### Crystals that contain phosphorus: effective electron mass and bulk modulus

The effective electron mass and bulk modulus of 10 crystals that contain phosphorus were calculated with PBE+D4 in CP2K and are listed below.

```
crystal    structure  electron mass (mₑ)  bulk modulus (GPa)
NaCaIn3P4      P-43m                0.07               50.87
GaBP2            R3m                0.32              108.33
Al2PN         Pmc2_1                0.25              126.91
Mg2PCl         P-6m2                0.27               47.66
NaSrIn3P4      P-43m                0.05               47.38
AlIn2AsP2       P3m1                0.07               67.14
Al3SbAsP          Cm                0.33               69.56
InP         wurtzite                0.05               64.97
AlP         wurtzite                0.32               87.57
BP          wurtzite                0.34              170.09
```

- Average effective electron mass of the 4 crystals that contain indium: 0.06 mₑ. Of the others: 0.30 mₑ.
- The bulk modulus tends to be higher where the effective electron mass is larger.
- Al3SbAsP and Al2PN go against this. Al3SbAsP has the larger effective electron mass (0.33 mₑ against 0.25 mₑ), yet its bulk modulus is lower: 69.56 GPa against 126.91 GPa.